Computed surface energy and mean nearest-neighbour distance, films with (001) faces

For 8 films with (001) faces, surface energy and mean nearest-neighbour distance were calculated with rigid-ion Morse, using LAMMPS. The results are collected below.

```
crystal       crystal structure    film  surface energy (J/m²)  mean nearest-neighbour distance (Å)
Ba2TiO4(001)             I4/mmm  13.5 Å                  0.626                                 2.21
CaO(001)              rock salt  11.9 Å                  0.814                                 2.39
Ba2ZnO3(001)               C2/c   6.2 Å                  0.922                                 2.18
GeSnO4(001)              I4_1/a   8.2 Å                  0.993                                 1.79
ZnSnO3(001)                C2/m  18.0 Å                  1.066                                 1.96
MgGeO3(001)                C2/c  10.2 Å                  1.434                                 1.77
MgO(001)                  Pm-3n   9.4 Å                  1.568                                 1.95
TiO2(001)              P4_2/mnm   4.4 Å                  2.399                                 1.81
```

Mean nearest-neighbour distance and surface energy mostly change in opposite directions, with larger mean nearest-neighbour distances going along with lower surface energies. The trend does not always hold. MgO(001) has a larger mean nearest-neighbour distance than GeSnO4(001) (1.95 Å against 1.79 Å), yet its surface energy is higher: 1.568 J/m² compared with 0.993 J/m². GeSnO4(001) and TiO2(001) nearly match in mean nearest-neighbour distance (1.79 Å and 1.81 Å), whereas their surface energies stand clearly apart at 0.993 J/m² and 2.399 J/m². The largest mean nearest-neighbour distance belongs to CaO(001) with 2.39 Å, the smallest mean nearest-neighbour distance to MgGeO3(001) with 1.77 Å.